### Computed density and mean nearest-neighbour distance of crystals that contain silver

We calculated the density and mean nearest-neighbour distance of 8 crystals that contain silver with r2SCAN. The runs were done in GPAW. The table below collects the results. Unlike the other columns, the mean atomic mass comes from the formula.

| crystal | structure | density (g/cm³) | mean nearest-neighbour distance (Å) | mean atomic mass (u) |
|---|---|---|---|---|
| In2AgAu4Sn | Pmm2 | 12.46 | 2.80 | 155.5 |
| Cu2AgSn | Heusler | 9.35 | 2.73 | 88.4 |
| AgSn4 | Ccce | 7.56 | 2.90 | 116.5 |
| SrAgBi | P6_3/mmc | 7.39 | 3.08 | 134.8 |
| Ag2O | Pn-3m | 7.13 | 2.06 | 77.2 |
| Ga4Ag | Ccce | 6.95 | 2.62 | 77.4 |
| AgC | P6_3/mmc | 6.52 | 1.95 | 59.9 |
| In3AgAs2Te2 | P-4m2 | 5.74 | 2.70 | 107.2 |

SrAgBi has the largest mean nearest-neighbour distance in the table, at 3.08 Å. AgC has the smallest, at 1.95 Å. Crystals with a higher mean atomic mass tend to have a larger mean nearest-neighbour distance. The trend is not strict.

In2AgAu4Sn and AgSn4 run against this trend. In2AgAu4Sn has the higher mean atomic mass (155.5 u against 116.5 u). Yet its mean nearest-neighbour distance is smaller (2.80 Å against 2.90 Å). A similar mean atomic mass does not imply a similar mean nearest-neighbour distance here. Ag2O and Ga4Ag have mean atomic masses of 77.2 u and 77.4 u but mean nearest-neighbour distances of 2.06 Å and 2.62 Å.